Results for crystals that contain titanium: Poisson's ratio, longitudinal speed of sound and density

For 9 crystals that contain titanium I computed the Poisson's ratio, longitudinal speed of sound and density with MACE-MPA-0+D3(BJ) in MACE. The table gives the results.

```
crystal              Poisson's ratio  longitudinal speed of sound (km/s)  density (g/cm³)
Ca2TiSnO6 (Fm-3m)              0.345                               7.438             4.61
MgTiO3 (C2/m)                  0.305                               8.156             3.77
Ti4Co4SbAs3 (P-43m)            0.315                               6.534             7.10
SrTi2SnO6 (Fm-3m)              0.275                               7.748             5.48
BaSrHfTiO6 (Pmmm)              0.252                               6.733             6.80
Ti3VO8 (Cm)                    0.350                               7.967             3.71
Ba3HfTi2O9 (Amm2)              0.232                               6.032             6.70
Ti4Ni4Si3Ge (P-43m)            0.294                               6.697             5.74
Mg4HfTiS8 (P222_1)             0.389                               5.229             3.39
```

The highest Poisson's ratio I found is that of Mg4HfTiS8 (0.389). The lowest Poisson's ratio is that of Ba3HfTi2O9 (0.232). Most crystals with a higher Poisson's ratio have a lower density. Ti4Co4SbAs3 and SrTi2SnO6 go against this. Ti4Co4SbAs3 has the higher Poisson's ratio of the two (0.315 against 0.275), but its density of 7.10 g/cm³ is higher than the 5.48 g/cm³ of SrTi2SnO6.